## Computed lattice parameter a and formation energy for a set of crystals of space group Pc that contain selenium

The table below lists the lattice parameter a and formation energy of 6 crystals of space group Pc that contain selenium, calculated with PBEsol in CP2K.

| crystal | a (Å) | formation energy (eV/atom) |
|---|---|---|
| ZrHfSe4 | 6.28 | -1.2401 |
| HfVSe4 | 6.32 | -0.8122 |
| HfTiSe4 | 6.44 | -1.0434 |
| Sb4SeS | 7.01 | -0.0141 |
| Bi4SeS | 7.35 | -0.0732 |
| Cd2Pb2TeSe2S | 7.35 | -0.4537 |

Averaged over the 3 crystals that contain sulfur, the lattice parameter a is 7.24 Å. The remaining crystals average 6.35 Å. As a rule, though not in every case, the lattice parameter a is larger where the formation energy is higher. The tendency does not hold for Sb4SeS and Cd2Pb2TeSe2S. The formation energy is -0.0141 eV/atom for Sb4SeS and -0.4537 eV/atom for Cd2Pb2TeSe2S, while the lattice parameter a is 7.01 Å and 7.35 Å respectively, so the lattice parameter a of Sb4SeS is smaller.